**Mean nearest-neighbour distance and density results for crystals that contain bismuth**

For 10 crystals that contain bismuth, the mean nearest-neighbour distance and density were calculated at the PBE level in VASP 6.6.1. The results are tabulated below. No calculation was needed for the mean atomic mass, which followed from the formula. The results said nothing about whether all of these crystals could be made. Several were purely hypothetical.

| crystal | mean nearest-neighbour distance (Å) | density (g/cm³) | mean atomic mass (u) |
|---|---|---|---|
| InBi (R-3m) | 3.4839 | 8.89 | 161.90 |
| Cs2NaBiI6 (Fm-3m) | 3.3639 | 4.26 | 125.92 |
| SrAgBi (P6_3/mmc) | 3.1033 | 7.23 | 134.82 |
| Sr4Hf4Pb4BiAs (P1) | 2.9375 | 8.71 | 155.51 |
| YPtBi (half-Heusler) | 2.9205 | 10.67 | 164.32 |
| Ca3Ag3BiP2 (P-6) | 2.8381 | 5.89 | 79.42 |
| La4Bi2O3 (P-6m2) | 2.6251 | 7.25 | 113.51 |
| InBBiAs (R3m) | 2.3170 | 6.68 | 102.38 |
| Sr2AlBiO6 (P4/mmm) | 2.1338 | 6.23 | 50.72 |
| BiPO4 (Cmmm) | 1.8286 | 7.05 | 50.66 |

As a rule, where the mean atomic mass was higher, the mean nearest-neighbour distance was larger too. The trend did not hold for YPtBi compared with Cs2NaBiI6. Although YPtBi had the higher mean atomic mass (164.32 u versus 125.92 u), its mean nearest-neighbour distance (2.9205 Å) was smaller than that of Cs2NaBiI6 (3.3639 Å).